### The products of resistivity and mean free path of crystals that contain iridium

The 11 crystals that contain iridium in the table below are compared by their products of resistivity and mean free path, which were computed with VASP 6.6.1 at the PBE level. While the other values come from the calculations, the mean atomic mass is fixed by the formula of each crystal.

```
crystal,resistivity × mean free path (×10⁻¹⁶ Ω m²),mean atomic mass (u)
BaIr2B2 (I4/mmm),27.1,108.7
RhIrO4 (Cmmm),13.5,59.9
IrO2 (rutile),12.2,74.7
CuIr (P4/nmm),10.1,127.9
Al2CuIrRu2 (P4/mmm),8.0,85.3
AgIr3 (Cu3Au type),5.1,171.1
PdIr (P4/mmm),5.0,149.3
NiIr (P4/mmm),4.8,125.5
Pt3Ir (Cu3Au type),4.2,194.4
IrRu3 (Cu3Au type),4.2,123.9
PtIr (P4/mmm),4.0,193.7
```

At 27.1 ×10⁻¹⁶ Ω m², the product of resistivity and mean free path of BaIr2B2 is the largest in the table, whereas PtIr has the smallest product of resistivity and mean free path, with 4.0 ×10⁻¹⁶ Ω m². In most cases, the crystals with a larger product of resistivity and mean free path are the ones whose mean atomic mass is lower, so the two properties tend to change in opposite directions. An example that breaks the trend is AgIr3, whose product of resistivity and mean free path of 5.1 ×10⁻¹⁶ Ω m² is larger than the 4.2 ×10⁻¹⁶ Ω m² of IrRu3, but whose mean atomic mass of 171.1 u is higher than the 123.9 u of IrRu3. The crystals BaIr2B2 and IrO2 break the pattern as well, since BaIr2B2 combines the larger product of resistivity and mean free path of the two (27.1 ×10⁻¹⁶ Ω m² vs. 12.2 ×10⁻¹⁶ Ω m²) with a higher mean atomic mass (108.7 u vs. 74.7 u).